### Crystals of space group Im-3m that contain ruthenium: calculated maximum zone-centre phonon frequency without LO shift and lattice parameter a

For 8 crystals of space group Im-3m that contain ruthenium, the maximum zone-centre phonon frequency without LO shift and lattice parameter a were calculated with SevenNet-l3i5, using SevenNet 0.13.0. The results are given in the table below.

```
crystal,"max. phonon at Γ, no LO shift (cm⁻¹)",a (Å)
Co7Ru,282.9,5.6229
Ti3Ru5,248.7,6.1518
Fe7Ru,251.2,5.7097
Cu3Ru5,231.8,5.9764
Rh3Ru5,210.9,6.0735
RuW7,213.3,6.3590
Ni3Ru5,228.2,5.8826
Ni7Ru,270.0,5.6343
```

Among these crystals, the maximum zone-centre phonon frequency without LO shift of Co7Ru is the highest, at 282.9 cm⁻¹. That of Rh3Ru5 is the lowest, at 210.9 cm⁻¹. In most cases, the crystals with a higher maximum zone-centre phonon frequency without LO shift are those with a smaller lattice parameter a. An exception is found in Ti3Ru5 and Ni3Ru5: although the maximum zone-centre phonon frequency without LO shift of Ti3Ru5 is higher (248.7 cm⁻¹ against 228.2 cm⁻¹), its lattice parameter a is larger than that of Ni3Ru5 (6.1518 Å against 5.8826 Å).